Crystals of two elements: calculated band gap and width of the top valence band

The band gap and width of the top valence band in this table belong to 17 crystals of two elements and result from calculations with PBEsol in the unnamed code. The column with the mean atomic mass follows from the formula and does not depend on the calculations.

<table>
<tr><th>crystal</th><th>structure</th><th>band gap (eV)</th><th>top valence band width (eV)</th><th>mean atomic mass (u)</th></tr>
<tr><td>CdTe</td><td>wurtzite</td><td>0.7</td><td>1.84</td><td>120.0</td></tr>
<tr><td>HgO</td><td>P3_121</td><td>1.4</td><td>0.59</td><td>108.3</td></tr>
<tr><td>CsBr</td><td>CsCl type</td><td>4.5</td><td>1.29</td><td>106.4</td></tr>
<tr><td>Ga2Se3</td><td>Cc</td><td>1.1</td><td>0.88</td><td>75.3</td></tr>
<tr><td>HfO2</td><td>P4_2/nmc</td><td>4.6</td><td>1.02</td><td>70.2</td></tr>
<tr><td>HfO2</td><td>P2_1/c</td><td>4.0</td><td>0.73</td><td>70.2</td></tr>
<tr><td>La2O3</td><td>P-3m1</td><td>3.8</td><td>0.41</td><td>65.2</td></tr>
<tr><td>Ta2O5</td><td>Pmmm</td><td>0.3</td><td>1.55</td><td>63.1</td></tr>
<tr><td>WO3</td><td>Pbcm</td><td>1.2</td><td>0.82</td><td>58.0</td></tr>
<tr><td>In2O3</td><td>P-3m1</td><td>0.7</td><td>0.70</td><td>55.5</td></tr>
<tr><td>GaN</td><td>P4_2/mnm</td><td>1.9</td><td>1.95</td><td>41.9</td></tr>
<tr><td>Ga2O3</td><td>Cmcm</td><td>1.5</td><td>0.88</td><td>37.5</td></tr>
<tr><td>Ga2O3</td><td>corundum</td><td>2.7</td><td>0.45</td><td>37.5</td></tr>
<tr><td>V2O5</td><td>P2_1/m</td><td>1.5</td><td>0.35</td><td>26.0</td></tr>
<tr><td>MgF2</td><td>Pa-3</td><td>6.8</td><td>0.50</td><td>20.8</td></tr>
<tr><td>B4C</td><td>Cm</td><td>2.8</td><td>0.98</td><td>11.1</td></tr>
<tr><td>Be3N2</td><td>R3m</td><td>2.7</td><td>2.21</td><td>11.0</td></tr>
</table>

The width of the top valence band and the band gap show no clear relation in this table. If you average the width of the top valence band over the 10 crystals that contain oxygen, you get 0.75 eV. For the remaining crystals you get 1.38 eV.